Using VASP, the band gap and density of the 7 crystals of space group P1 collected in this table were computed with r2SCAN. The mean atomic mass is not a calculated result but follows directly from the chemical formula.

| crystal | band gap (eV) | density (g/cm³) | mean atomic mass (u) |
|---|---|---|---|
| CdHg5S6 | 1.58 | 7.36 | 109 |
| AlGa2InSb3P | 0.00 | 4.99 | 85 |
| SiGe | 0.00 | 4.32 | 50 |
| CdHg5Te6 | 0.83 | 8.00 | 157 |
| HfTiV2O8 | 0.15 | 6.02 | 38 |
| WMoS3O | 0.00 | 6.78 | 65 |
| CdHg5Se6 | 1.07 | 8.06 | 132 |

There is a general tendency for the density to be higher where the band gap is larger. Compared with CdHg5Te6, CdHg5S6 has a larger band gap (1.58 eV vs. 0.83 eV) and still a lower density (7.36 g/cm³ vs. 8.00 g/cm³), contrary to the trend. Each step down the group in CdHg5S6 1.58 eV, CdHg5Se6 1.07 eV, CdHg5Te6 0.83 eV is accompanied by a decrease in the band gap.